### Point defects in crystals that contain sulfur: maximum atomic spin moment and maximum gap near the Fermi level

Below are maximum atomic spin moment and maximum gap near the Fermi level of 16 point defects in crystals that contain sulfur. All values were calculated with HSEsol in VASP 6.6.1. The input structures are r2SCAN relaxed structures.

| crystal | crystal structure | defect | max. spin moment of an atom (μB) | max. gap near the Fermi level (eV) |
|---|---|---|---|---|
| CdHgSeS | R3m | Cd vacancy, cell of 27 atoms | 0.2 | 0.45 |
| In2S3 | R-3c | As-doped, cell of 30 atoms | 0.3 | 0.50 |
| InAgS2 | I-42d | In-on-Ag antisite, cell of 32 atoms | 0.0 | 0.69 |
| ZrPtSe2S2 | – | 8.33% I, sheet | 0.3 | 0.83 |
| BiSbS3 | – | Pb-doped, sheet, cell of 20 atoms | 0.1 | 0.91 |
| Rb4MoS4 | P-43m | S vacancy, cell of 35 atoms | 2.0 | 0.92 |
| SnS2 | – | Sb-doped, sheet, cell of 36 atoms | 0.2 | 0.92 |
| Cr2CdS4 | spinel | 6.25% P | 3.1 | 0.99 |
| TlBS3 | P2_1/c | 12.5% Si | 0.2 | 1.13 |
| MoS2 | – | 7.14% Cl, sheet | 0.4 | 1.51 |
| ZrSeS | – | Se vacancy, sheet, cell of 35 atoms | 0.0 | 1.53 |
| GaInSeS | – | Ga vacancy, sheet, cell of 35 atoms | 0.1 | 1.79 |
| Mg2SeS | P3m1 | As-doped, cell of 32 atoms | 0.3 | 1.87 |
| Li3NbS4 | P-43m | 25% As | 0.3 | 2.24 |
| MgCdS2 | P3m1 | Mg vacancy, cell of 35 atoms | 0.3 | 2.41 |
| CaSO4 | Cmcm | Ca vacancy, cell of 47 atoms | 0.3 | 7.41 |

The maximum gap near the Fermi level of the Ca vacancy in CaSO4, 7.41 eV, is the largest in the table. That of the Cd vacancy in CdHgSeS, 0.45 eV, is the smallest. Maximum atomic spin moment and maximum gap near the Fermi level are not clearly related here.